### Density and bulk modulus for a set of crystals of space group P31m

Calculations with PET-MAD-S 1.6 in UPET gave the density and bulk modulus of the 19 crystals of space group P31m in this table. The formula alone fixes the mean atomic mass, so it is not a result of the calculations.

| crystal | density (g/cm³) | mean atomic mass (u) | bulk modulus (GPa) |
|---|---|---|---|
| Ta2NbV3N6 | 8.1 | 58 | 237.17 |
| TiMoC | 6.8 | 52 | 205.24 |
| Zn3Hg3TeSe5 | 6.8 | 110 | 50.03 |
| Ga6AsN5 | 6.1 | 47 | 157.53 |
| Sc2AlIn3N6 | 5.3 | 45 | 148.85 |
| Ga2InCu3Se3S3 | 5.0 | 65 | 66.56 |
| AlGa5As6 | 5.0 | 69 | 65.66 |
| Al5GaSb6 | 4.4 | 78 | 51.28 |
| Si2GeSn | 4.2 | 62 | 67.91 |
| AlB2Sb3P6 | 4.1 | 50 | 43.20 |
| Al2GaB3N6 | 4.0 | 20 | 265.77 |
| Al5GaAs6 | 3.9 | 55 | 68.28 |
| Al6Sb3As2P | 3.8 | 59 | 60.38 |
| Al5GaN6 | 3.8 | 24 | 192.75 |
| Sc5AlN6 | 3.6 | 28 | 157.16 |
| B6P5N | 3.0 | 19 | 185.35 |
| AlB5P5N | 2.9 | 21 | 163.82 |
| Al5GaP6 | 2.6 | 33 | 81.46 |
| Al6P5N | 2.5 | 28 | 96.16 |

- At 265.77 GPa, the bulk modulus of Al2GaB3N6 is the highest. At 43.20 GPa, that of AlB2Sb3P6 is the lowest.
- As a tendency, the mean atomic mass is lower where the bulk modulus is higher.
- Ta2NbV3N6 and Al6P5N go against it. Although the bulk modulus of Ta2NbV3N6 (237.17 GPa) is higher than that of Al6P5N (96.16 GPa), its mean atomic mass (58 u) is higher than the 28 u of Al6P5N.
- Averaged over the 9 crystals that contain nitrogen, the bulk modulus is 178.28 GPa, against 76.00 GPa for the others.